Elastic constant C44, volume per atom and minimum optical phonon frequency of crystals that contain antimony

The values of elastic constant C44, volume per atom and minimum optical phonon frequency in this table are calculated, not measured. They come from SevenNet-0+D3(BJ) runs in SevenNet for 13 crystals that contain antimony.

\begin{tabular}{lrrr}
\hline
crystal & C44 (GPa) & volume per atom (Å³) & min. optical phonon at Γ (cm⁻¹) \\
\hline
AlGa3In2Sb6 (P3m1) & 13.3 & 30.84 & 22 \\
Ga4BiSb3 (P-4m2) & 17.9 & 29.54 & 39 \\
Sb2TeSe (P3m1) & 16.8 & 29.30 & 17 \\
InSb3Te4Se2 (R3m) & 9.3 & 29.23 & 16 \\
Sb2As2Te5Se (R3m) & 11.4 & 28.34 & 14 \\
KNa4AuSb2 (R-3m) & 3.8 & 27.55 & 29 \\
KNa4AgSb2 (R-3m) & 2.7 & 27.48 & 36 \\
SbAsTe2S (R3m) & 5.9 & 26.77 & 36 \\
ScSbTeSe2 (R3m) & 15.5 & 26.47 & 49 \\
Sb2Se3 (R-3m) & 16.3 & 26.33 & 39 \\
Sb2S3 (R-3m) & 17.3 & 23.62 & 41 \\
NaSbS3 (R3c) & 2.3 & 22.63 & 62 \\
NbSbN2Cl2 (R3m) & 14.0 & 17.88 & 81 \\
\hline
\end{tabular}

Where the minimum optical phonon frequency is higher, the volume per atom is mostly smaller. Ga4BiSb3 and KNa4AuSb2 do not fit the tendency. The minimum optical phonon frequency is 39 cm⁻¹ for Ga4BiSb3 and 29 cm⁻¹ for KNa4AuSb2. The volume per atom is 29.54 Å³ for Ga4BiSb3 and 27.55 Å³ for KNa4AuSb2, so the volume per atom of Ga4BiSb3 is larger. AlGa3In2Sb6 too goes against the tendency when set beside Sb2As2Te5Se. It has the higher minimum optical phonon frequency of the two, 22 cm⁻¹ compared with 14 cm⁻¹ for Sb2As2Te5Se. Its volume per atom, 30.84 Å³, is larger than the 28.34 Å³ found for Sb2As2Te5Se. The 5 crystals that contain tellurium have a mean minimum optical phonon frequency of 26 cm⁻¹. The others have a mean of 44 cm⁻¹.